## Results for crystals of four elements: band gap, density and volume per atom

This table gives calculated values of the band gap, density and volume per atom for 13 crystals of four elements. The calculations used HSE06 and were carried out in the unnamed code.

| crystal | band gap (eV) | density (g/cm³) | volume per atom (Å³) |
|---|---|---|---|
| LiIn2AgS4 (I-4) | 2.41 | 4.1 | 23.8 |
| Mg4ZnNi3O8 (P-6m2) | 2.78 | 4.4 | 11.0 |
| Ba2Al3InO8 (P3) | 4.57 | 4.5 | 15.9 |
| GaInAg2S4 (I-4) | 1.85 | 4.7 | 23.3 |
| BaSr3CaO5 (Cm) | 4.11 | 5.0 | 17.3 |
| Cu2HgSnSe4 (I-42m) | 0.37 | 6.4 | 24.9 |
| La2MgMnO6 (R-3) | 4.02 | 6.5 | 11.6 |
| Ti2Nb2CN3 (P4mm) | 0.00 | 6.9 | 10.1 |
| Ti2NbMoN2 (Imm2) | 0.00 | 7.0 | 12.4 |
| Nb2VCN2 (I4/mmm) | 0.00 | 7.5 | 10.2 |
| LiCoNiGe (F-43m) | 0.00 | 7.6 | 10.7 |
| ZrTiW2N2 (Amm2) | 0.00 | 11.4 | 12.9 |
| Ta2Nb2CN (P3m1) | 0.00 | 11.7 | 13.6 |

The values of the density span the interval between 4.1 g/cm³, found for LiIn2AgS4, and 11.7 g/cm³, found for Ta2Nb2CN. Crystals with a higher density generally have a smaller band gap, although the relation is not strict.

A counterexample is provided by BaSr3CaO5 and LiIn2AgS4. With a density of 5.0 g/cm³, BaSr3CaO5 exceeds the 4.1 g/cm³ of LiIn2AgS4 in this respect, yet its band gap is larger: 4.11 eV, as opposed to 2.41 eV for LiIn2AgS4. Another exception concerns La2MgMnO6, whose density of 6.5 g/cm³ is higher than the 4.7 g/cm³ of GaInAg2S4, while its band gap of 4.02 eV is nonetheless larger than the 1.85 eV of GaInAg2S4. The crystals Cu2HgSnSe4 and La2MgMnO6 are almost equal in density (6.4 g/cm³ and 6.5 g/cm³) but distinctly different in band gap (0.37 eV and 4.02 eV). On average, the density is 8.9 g/cm³ for the 5 crystals that contain nitrogen and 5.4 g/cm³ for the others.